Lattice parameter a and lattice parameter b of crystals of space group P2_12_12 that contain oxygen

I ran PBE calculations in VASP on 10 crystals of space group P2_12_12 that contain oxygen to get their lattice parameter a and lattice parameter b. The table gives the results. The column with mean atomic mass is taken from the formula, not from any calculation.

| crystal | a (Å) | b (Å) | mean atomic mass (u) |
|---|---|---|---|
| LuSbO4 | 4.93 | 5.310 | 60.12 |
| ZrNbO4 | 4.87 | 5.307 | 41.35 |
| ZrHfO4 | 4.95 | 5.264 | 55.62 |
| HfSnO4 | 4.89 | 5.246 | 60.20 |
| ZrTiO4 | 4.77 | 5.132 | 33.85 |
| HfTiO4 | 4.73 | 5.114 | 48.39 |
| GeSnO4 | 4.57 | 5.104 | 42.56 |
| ZrGeO4 | 4.74 | 5.080 | 37.98 |
| ZrSiO4 | 4.54 | 4.996 | 30.55 |
| SiGeO4 | 4.24 | 4.682 | 27.45 |

Crystals with a larger lattice parameter a mostly have a larger lattice parameter b as well, though not without exceptions. ZrHfO4 does not fit this: its lattice parameter a is larger than that of LuSbO4 (4.95 Å against 4.93 Å), yet its lattice parameter b is smaller (5.264 Å against 5.310 Å).